Elastic constant C11, longitudinal speed of sound and elastic constant C44, computed for crystals of space group P-62m

UPET 0.3.1 calculations with PET-OMat-S supplied the elastic constant C11, longitudinal speed of sound and elastic constant C44 of the 10 crystals of space group P-62m tabulated below.

\begin{tabular}{lrrr}
\hline
crystal & C11 (GPa) & longitudinal speed of sound (km/s) & C44 (GPa) \\
\hline
ThCoSn & 159.5 & 4.023 & 60 \\
W6Si2Ge & 298.6 & 4.636 & 97 \\
ZrHfAl2Pd2 & 198.1 & 4.813 & 79 \\
Ta6Si2Ge & 313.7 & 4.818 & 104 \\
NiIrSi & 312.2 & 5.217 & 110 \\
TiMoGe & 266.1 & 5.799 & 74 \\
Ti3Co3SiGe2 & 264.9 & 6.429 & 104 \\
VRuSi & 334.8 & 6.563 & 89 \\
Ti3Co3Si2Ge & 273.1 & 6.776 & 111 \\
NbCoB & 416.1 & 7.284 & 174 \\
\hline
\end{tabular}

In most cases, a crystal whose longitudinal speed of sound is higher also has a higher elastic constant C44. Against the trend, TiMoGe combines a higher longitudinal speed of sound than W6Si2Ge (5.799 km/s versus 4.636 km/s) with a lower elastic constant C44 (74 GPa versus 97 GPa).

Also at odds with the tendency is VRuSi relative to NiIrSi. Its longitudinal speed of sound (6.563 km/s) is higher than that of NiIrSi (5.217 km/s), and still its elastic constant C44 (89 GPa) is lower than the value for NiIrSi (110 GPa). Between ThCoSn, at 60 GPa, and NbCoB, at 174 GPa, lie all other elastic constants C44 of the table.